### Computed maximum zone-centre phonon frequency without LO shift and minimum optical phonon frequency across crystals that contain calcium

The table below lists the calculated maximum zone-centre phonon frequency without LO shift and minimum optical phonon frequency of 8 crystals that contain calcium. All values were obtained with MACE-MPA-0 in MACE.

| crystal | max. phonon at Γ, no LO shift (cm⁻¹) | min. optical phonon at Γ (cm⁻¹) |
|---|---|---|
| CaSiGe2S5 (Cm) | 353.5 | −319.7 |
| Ca8ZnCuO10 (R-3m) | 518.1 | −64.7 |
| BaCaIrO4 (I4mm) | 610.4 | −36.2 |
| BaCaPb2O6 (P4/mmm) | 672.7 | −163.5 |
| Ca2CuOsO6 (Fm-3m) | 719.8 | −239.5 |
| CaTiO3 (I4/mcm) | 816.5 | −115.9 |
| RbCaHfNbO6 (F-43m) | 840.6 | −171.3 |
| Ca2ScTaO6 (Fm-3m) | 879.6 | −226.1 |

The highest maximum zone-centre phonon frequency without LO shift in the table belongs to Ca2ScTaO6, at 879.6 cm⁻¹, and the lowest to CaSiGe2S5, at 353.5 cm⁻¹. The minimum optical phonon frequency does not follow the maximum zone-centre phonon frequency without LO shift in any evident way for this set of crystals. The phonon frequencies below include a sign convention that is worth keeping in mind. An imaginary frequency is written as a negative number, and it shows that the structure is not stable in this form.